**Results for crystals that contain boron: maximum zone-centre phonon frequency without LO shift, effective hole mass, Poisson's ratio and estimated Vickers hardness**

Calculations with PBEsol in VASP 6.6.1 gave the maximum zone-centre phonon frequency without LO shift, effective hole mass, Poisson's ratio and estimated Vickers hardness of 10 crystals that contain boron, which are listed in the table.

| crystal | max. phonon at Γ, no LO shift (cm⁻¹) | hole mass (mₑ) | Poisson's ratio | estimated Vickers hardness (GPa) |
|---|---|---|---|---|
| GaBP2 (R3m) | 722 | 0.26 | 0.2080 | 12 |
| Al2BAs2P (P3m1) | 630 | 0.24 | 0.2567 | 8 |
| AlGaB2N4 (Cm) | 1016 | 0.69 | 0.2388 | 25 |
| AlB3P2N2 (P3m1) | 978 | 0.38 | 0.2394 | 20 |
| Al3B2As3P2 (Imm2) | 629 | 0.27 | 0.2561 | 9 |
| B2PN (I-42d) | 924 | 0.81 | 0.1464 | 34 |
| AlB2PN2 (I-4m2) | 936 | 0.37 | 0.1952 | 25 |
| Al2BSbP2 (P3m1) | 672 | 0.27 | 0.2517 | 8 |
| AlGaB2As4 (P-42m) | 606 | 0.20 | 0.2276 | 10 |
| AlBAs2 (R3m) | 631 | 0.22 | 0.2302 | 9 |

Where the estimated Vickers hardness was higher, the Poisson's ratio was usually lower. AlGaB2N4 and GaBP2 went against this tendency. AlGaB2N4 had the higher estimated Vickers hardness (25 GPa against 12 GPa), yet its Poisson's ratio (0.2388) was higher than that of GaBP2 (0.2080). The mean Poisson's ratio was 0.2050 for the 4 crystals that contain nitrogen and 0.2384 for all other entries. Of all entries, Al2BAs2P gave the highest Poisson's ratio (0.2567) and B2PN the lowest (0.1464).